For 11 point defects in crystals that contain nitrogen, the defect formation energy and maximum atomic spin moment were calculated with PBEsol using SIESTA 5.4.2. The results are given in the table.

```
crystal    crystal structure                                                                 defect  defect formation energy (eV)  max. spin moment of an atom (μB)
Ti2NbMoN4               P3m1                      Nb-on-Ti antisite (site 1 of 2), cell of 32 atoms                         0.740                             0.001
AlFe3N4                  R3m                             Fe vacancy (site 1 of 3), cell of 31 atoms                         2.212                             0.007
TaNb2N3                  R32   Nb vacancy, −1% biaxial strain in the (0001) plane, cell of 23 atoms                         3.914                             0.123
AlN                 wurtzite  N vacancy, −0.5% biaxial strain in the (0001) plane, cell of 35 atoms                         6.450                             0.192
Si3N4                  I-43d                                            N vacancy, cell of 27 atoms                         5.692                             0.201
Si3Ge3N8                  Cc                             Ge vacancy (site 1 of 3), cell of 27 atoms                         7.790                             0.508
Ge2SiN4                   Cc                                           Si vacancy, cell of 27 atoms                        10.025                             0.599
InAlN2                    Cm  In vacancy, +1% biaxial strain in the (10-10) plane, cell of 31 atoms                         5.846                             0.650
ScGaIn2N4               P3m1                             In vacancy (site 1 of 2), cell of 31 atoms                         6.370                             0.737
Mg2SiSnN4                I-4                                           Si vacancy, cell of 39 atoms                        12.155                             0.823
Si2GeN4                   Pm                             Ge vacancy (site 2 of 2), cell of 27 atoms                         8.838                             0.919
```

Crystals with a higher defect formation energy tend to have a larger maximum atomic spin moment, although not without exception. The N vacancy in AlN and the In vacancy in InAlN2 do not follow this trend. The N vacancy in AlN has the higher defect formation energy (6.450 eV against 5.846 eV), but its maximum atomic spin moment is smaller (0.192 μB against 0.650 μB).